The 14 crystals that contain barium in the table were treated with TPSS in VASP, and their minimum direct gap, density and volume per atom are given as calculated.

```
crystal,structure,minimum direct gap (eV),density (g/cm³),volume per atom (Å³)
Ba2ScTaO6,P4/mmm,1.26,7.0,14.138
Ba2AgSb,Heusler,0.65,5.8,36.251
Ba3ZrTi2O9,Amm2,2.89,6.0,13.769
Ba2ZrPbO6,Fm-3m,2.32,7.2,15.470
BaI2,fluorite,3.86,4.5,48.160
BaCaHf2O6,Amm2,4.16,7.4,14.214
BaPbAsBr,Pmm2,1.16,4.3,48.157
Ba3HfTi2O9,Amm2,2.81,6.8,13.605
BaSrCl4,P4/mmm,5.54,3.2,31.292
BaSn2PbO6,Pmm2,1.86,8.0,14.137
Ba2TaAlO6,P4/mmm,1.34,7.4,12.960
Ba2TaGaO6,P4/mmm,1.74,7.7,13.415
Ba2TaInO6,P4/mmm,2.00,7.6,14.600
BaZrO3,cubic perovskite,3.53,6.1,14.958
```

The volume per atom broadly decreases as the density increases across the table. Ba2TaInO6 is an exception: its density is higher than that of Ba3HfTi2O9 (7.6 g/cm³ against 6.8 g/cm³), yet its volume per atom is larger (14.600 Å³ against 13.605 Å³). Ba2TaInO6 is denser than Ba3HfTi2O9 despite its larger volume per atom, because its atoms are heavier on average, with a mean atomic mass of 67 u against 55 u. Since density is mean atomic mass divided by volume per atom, this accounts for the difference. The density shows no steady trend down the group in Ba2TaAlO6 7.4 g/cm³, Ba2TaGaO6 7.7 g/cm³, Ba2TaInO6 7.6 g/cm³. Splitting the table into the 10 crystals that contain oxygen and the rest gives a mean density of 7.1 g/cm³ for the first group and 4.5 g/cm³ for the second. Among these crystals, the density is highest for BaSn2PbO6 (8.0 g/cm³) and lowest for BaSrCl4 (3.2 g/cm³). Whether every crystal listed here can actually be made is not settled by such calculations, and some are known only on paper.